Calculated gap between filled and empty levels, distance to the site's neighbours and substitution energy of arsenic-doped crystals

The table below lists the gap between filled and empty levels, distance to the site's neighbours and substitution energy of 11 arsenic-doped crystals. All values were calculated with HSE06 in the unnamed plane-wave code.

```
crystal,crystal structure,defect,gap between filled and empty levels (eV),mean distance to neighbours (Å),substitution energy (eV)
Mg3Pb4Se4S3,R3m,"As-doped, cell of 42 atoms",0.00,2.851,1.945
WSi2,P6_222,"As-doped, cell of 27 atoms",0.00,2.653,2.069
YN,rock salt,"As-doped, cell of 54 atoms",0.81,2.632,2.969
Ag2HgGeTe3S,Cm,"As-doped, cell of 32 atoms",0.00,2.512,1.278
Mg2GaCuSe4,I-42m,"As-doped, cell of 40 atoms",0.87,2.505,2.239
TaNO,P2_1/c,"As-doped, cell of 48 atoms",1.99,2.428,6.053
Cu2HgSiTe4,I-42m,"As-doped, cell of 32 atoms",0.00,2.425,1.027
In2O3,R-3c,"As-doped, cell of 30 atoms",1.53,2.168,2.811
BeSiN2,Pna2_1,"As-doped, cell of 64 atoms",4.86,2.080,6.614
AlAgO2,P6_3/mmc,"As-doped, cell of 32 atoms",1.10,2.075,7.376
InN,wurtzite,"As-doped, cell of 48 atoms",0.00,1.852,2.063
```

The 4 crystals that contain nitrogen have a mean gap between filled and empty levels of 1.92 eV, while the others have a mean of 0.50 eV. In most cases, a crystal whose gap between filled and empty levels is larger also has a substitution energy that is higher. The trend does not hold for As-doped TaNO and As-doped AlAgO2. Although the gap between filled and empty levels of As-doped TaNO is larger (1.99 eV compared with 1.10 eV), its substitution energy of 6.053 eV is lower than the 7.376 eV of As-doped AlAgO2. In what follows, the defects carry no charge. Their energies assume that atoms are exchanged with the pure elements.